### Films that contain silicon: density of states near the Fermi level and work function

This table holds density of states near the Fermi level and work function for 6 films that contain silicon. The values come from PBE+D3(BJ) calculations in CP2K 2026.2. Structure relaxation was done separately, with PBEsol.

```
crystal            crystal structure    film  DOS within 0.2 eV of the Fermi level (states/eV per atom)  work function (eV)
NaAlSi(100)                   P4/nmm  12.3 Å                                                      0.079                3.53
Si5GeC2(11-20)                   R3m   8.2 Å                                                      0.153                4.65
Si2GeC(11-20)                   P3m1   8.6 Å                                                      0.178                4.55
Si2Ge4Sn3C(100)                 Imm2   6.0 Å                                                      0.244                4.41
Si4Ge2SnC3(11-20)               P3m1   5.2 Å                                                      0.286                4.73
BaSi2(11-20)                  P6/mmm  12.3 Å                                                      0.312                3.09
```

There is no evident relation between density of states near the Fermi level and work function in these data. The work function ranges from 3.09 eV for BaSi2(11-20) to 4.73 eV for Si4Ge2SnC3(11-20).